**Computed volume per atom and net spin moment per atom for crystals of two elements**

The table below lists the volume per atom and net spin moment per atom of 11 crystals of two elements, calculated with r2SCAN in VASP 6.6.1.

```
crystal              volume per atom (Å³)  net moment per atom (μB)
MnO (rock salt)                    11.030                       2.5
Fe2Ni (cubic Laves)                11.991                       2.0
HoTe (rock salt)                   29.755                       1.8
ErSb (rock salt)                   29.833                       1.4
FeNi2 (P-6m2)                      10.939                       1.4
MnPt3 (Cu3Au type)                 14.958                       1.2
FeAg3 (Fm-3m)                      16.309                       0.8
TiZn2 (P6_3/mmc)                   14.817                       0.5
Co3W (Cu3Au type)                  11.275                       0.3
MnO (R-3m)                         10.759                       0.0
MgMn (CsCl type)                   17.689                       0.0
```

Sorting by volume per atom does not sort the crystals by net spin moment per atom in any clear way, so the two seem unrelated in this table.